Crystals with the cubic perovskite structure: density of states near the Fermi level, degree of spin polarisation near the Fermi level and net spin moment per atom

This table summarizes density of states near the Fermi level, degree of spin polarisation near the Fermi level and net spin moment per atom of 8 crystals with the cubic perovskite structure, as computed at the PBEsol level with FLEUR MaX-R8.1. Crystal structures were relaxed beforehand with r2SCAN.

```
crystal  DOS within 0.2 eV of the Fermi level (states/eV per atom)  degree of spin polarisation (%)  net moment per atom (μB)
CrPbO3                                                         0.6                            99.70                      0.40
BiFeO3                                                         0.5                            56.83                      0.60
LaFeO3                                                         0.5                            53.84                      0.62
RuBiO3                                                         0.7                            39.24                      0.19
LaMnO3                                                         0.2                            25.83                      0.72
BaFeO3                                                         0.2                            16.13                      0.71
SrRuO3                                                         0.6                            10.89                      0.29
BaRuO3                                                         0.6                             5.69                      0.30
```

The data show a tendency for density of states near the Fermi level to be lower where net spin moment per atom is larger. Crystals that contain ruthenium (3 in total) have a mean net spin moment per atom of 0.26 μB, against 0.61 μB for the others.